### Table: band gap and density of crystals of space group P1

Runs in VASP with PBEsol gave the band gap and density of the 9 crystals of space group P1 listed in the table.

| crystal | band gap (eV) | density (g/cm³) |
|---|---|---|
| Li2Sb2Se3S | 0.0 | 5.0 |
| Zn6As2PBr3 | 0.3 | 5.1 |
| Zn4Cd6Te3SeS6 | 0.7 | 5.2 |
| Ga5InAs2P4 | 0.9 | 4.7 |
| Si6GeSn5N16 | 1.7 | 4.8 |
| K2Li8NbVO10 | 2.2 | 3.1 |
| ScAl3B2N6 | 2.6 | 3.5 |
| Si4GeSnN8 | 2.7 | 4.6 |
| Na2Ga2Si3GeO12 | 3.9 | 4.1 |

In most cases, a crystal with a larger band gap showed a lower density. One case ran the other way: Zn4Cd6Te3SeS6, with the larger band gap (0.7 eV against 0.0 eV for Li2Sb2Se3S), had a density of 5.2 g/cm³, higher than the 5.0 g/cm³ of Li2Sb2Se3S. The comparison of Si4GeSnN8 with K2Li8NbVO10 likewise gave an exception. With 2.7 eV, Si4GeSnN8 had the larger band gap (2.2 eV for K2Li8NbVO10), but its density (4.6 g/cm³) was higher than that of K2Li8NbVO10 (3.1 g/cm³).

Measured band gaps are usually larger than those from PBEsol.